### Minimum direct gaps for a set of crystals that contain indium

Calculations with revTPSS in VASP provided the minimum direct gaps of the 9 crystals that contain indium in the table. The structures used in these calculations had previously been relaxed with r2SCAN. The column of mean atomic masses follows from the formulas and requires no calculation of the crystals.

| crystal | structure | minimum direct gap (eV) | mean atomic mass (u) |
|---|---|---|---|
| Sc2AlInO6 | P-6m2 | 2.815 | 33 |
| AlIn3O6 | R3 | 1.906 | 47 |
| Zn2AlIn3O8 | R-3m | 1.691 | 45 |
| Al2Ga3InP6 | Cm | 1.451 | 47 |
| InI | Cmcm | 1.350 | 121 |
| InAgSi2O6 | I-42m | 1.292 | 37 |
| In2O3 | R-3c | 1.221 | 56 |
| Y2Sc5InN8 | Cmmm | 0.462 | 39 |
| ScIn2BN4 | C2/m | 0.256 | 43 |

In this set of crystals, the mean atomic mass does not follow the minimum direct gap in any clear way.